## Calculated band gap and mean nearest-neighbour distance of crystals that contain sodium

In the following table, 17 crystals that contain sodium are compared by their band gap and mean nearest-neighbour distance, as calculated with PBE in VASP.

| crystal | band gap (eV) | mean nearest-neighbour distance (Å) |
|---|---|---|
| BaNaLi4Si2 (P2_1/m) | 0.000 | 2.799 |
| NaGa3 (Fm-3m) | 0.000 | 2.963 |
| NaAuCl2 (P4/mmm) | 0.000 | 2.765 |
| NaTl (I4_1/amd) | 0.000 | 3.326 |
| NaTl (Cmmm) | 0.000 | 3.394 |
| Na9Sn4 (Cmcm) | 0.000 | 3.162 |
| Na2AuSb (Cmcm) | 0.313 | 2.931 |
| NaSb (P2_1/c) | 0.360 | 3.074 |
| NaCu2AuHg2I8 (F222) | 0.529 | 2.713 |
| Na2SnI3Br3 (Fmm2) | 0.581 | 2.803 |
| NaBiS2 (Fdd2) | 1.257 | 2.722 |
| Na2ZnGeO4 (C2/m) | 1.762 | 2.073 |
| NaLaHfTiO6 (F-43m) | 2.394 | 2.137 |
| NaLi2CrF6 (Fm-3m) | 2.410 | 2.127 |
| RbNa3H4 (Pm-3m) | 2.552 | 2.637 |
| Na3PS4 (I-42m) | 2.739 | 2.340 |
| BaNa2MgN2O8 (P-3) | 4.393 | 1.673 |

As a rule, though with some exceptions, the mean nearest-neighbour distance is smaller for crystals whose band gap is larger. Compared with NaAuCl2, NaSb has a larger band gap (0.360 eV versus 0.000 eV) but a larger mean nearest-neighbour distance (3.074 Å versus 2.765 Å), contrary to the general pattern.